**Computed density, volume per atom and density of states near the Fermi level across crystals of space group R-3m**

Here are 9 crystals of space group R-3m with their density, volume per atom and density of states near the Fermi level, all calculated with PBE in VASP.

```json
[
  {"crystal": "TiAl4", "density (g/cm³)": 3.1, "volume per atom (Å³)": 16.701, "DOS within 0.2 eV of the Fermi level (states/eV per atom)": 0.580},
  {"crystal": "Nb2AgRu3", "density (g/cm³)": 10.2, "volume per atom (Å³)": 16.131, "DOS within 0.2 eV of the Fermi level (states/eV per atom)": 1.635},
  {"crystal": "InPb", "density (g/cm³)": 8.9, "volume per atom (Å³)": 29.990, "DOS within 0.2 eV of the Fermi level (states/eV per atom)": 0.469},
  {"crystal": "TaMoN2", "density (g/cm³)": 12.0, "volume per atom (Å³)": 10.545, "DOS within 0.2 eV of the Fermi level (states/eV per atom)": 0.669},
  {"crystal": "Sn2NCl", "density (g/cm³)": 5.7, "volume per atom (Å³)": 21.020, "DOS within 0.2 eV of the Fermi level (states/eV per atom)": 0.214},
  {"crystal": "RbKCu2O3", "density (g/cm³)": 2.8, "volume per atom (Å³)": 25.424, "DOS within 0.2 eV of the Fermi level (states/eV per atom)": 0.517},
  {"crystal": "Ti2Ni3S2", "density (g/cm³)": 5.8, "volume per atom (Å³)": 13.640, "DOS within 0.2 eV of the Fermi level (states/eV per atom)": 0.970},
  {"crystal": "Hf3Nb2N5", "density (g/cm³)": 11.6, "volume per atom (Å³)": 11.306, "DOS within 0.2 eV of the Fermi level (states/eV per atom)": 0.359},
  {"crystal": "FeAg2O2", "density (g/cm³)": 8.1, "volume per atom (Å³)": 12.465, "DOS within 0.2 eV of the Fermi level (states/eV per atom)": 0.661}
]
```

The volume per atom is largest for InPb, at 29.990 Å³, and smallest for TaMoN2, at 10.545 Å³. I see a tendency for the volume per atom to be smaller in crystals whose density is higher.

Compare InPb with TiAl4. The density is 8.9 g/cm³ for InPb and 3.1 g/cm³ for TiAl4. The volume per atom is 29.990 Å³ and 16.701 Å³. So InPb has the higher density and yet the larger volume per atom. Even with the larger volume per atom, InPb has the higher density. Its atoms are heavier, 161.01 u on average compared with 31.16 u for TiAl4, and that settles it.